**Calculated band gaps of crystals that contain yttrium**

For 10 crystals that contain yttrium, the band gaps were obtained from r2SCAN calculations in GPAW and are collected in the following table. Prior to these calculations, all structures were relaxed at the PBEsol level. Unlike the other columns, the mean atomic mass is determined by the composition alone and was not calculated.

```
crystal	structure	band gap (eV)	mean atomic mass (u)
Y2SiGeO7	Cm	5.20	36
Na3CaYS4	P-43m	3.42	36
NaYS2	R-3m	2.68	44
YInO3	P3m1	2.61	50
YGaN2	Cm	1.82	47
YSc3GaN5	Cm	0.89	36
YAlGa2As4	Pm	0.60	69
YN	rock salt	0.55	51
CsY2AsC	P4mm	0.54	80
BaYMnCuO5	P4mm	0.00	47
```

Among the crystals considered, Y2SiGeO7 has the largest band gap, at 5.20 eV, while the smallest band gap, 0.00 eV, is obtained for BaYMnCuO5. A tendency for the mean atomic mass to be lower in crystals whose band gap is larger can be seen in the table. This tendency does not hold for YAlGa2As4 and BaYMnCuO5. Although YAlGa2As4 has the larger band gap of the two (0.60 eV against 0.00 eV), its mean atomic mass, 69 u, is higher than that of BaYMnCuO5, 47 u. An additional counterexample is provided by NaYS2 relative to YSc3GaN5. The larger band gap is found for NaYS2 (2.68 eV, as opposed to 0.89 eV), while the mean atomic mass of NaYS2, at 44 u, is higher than that of YSc3GaN5 at 36 u.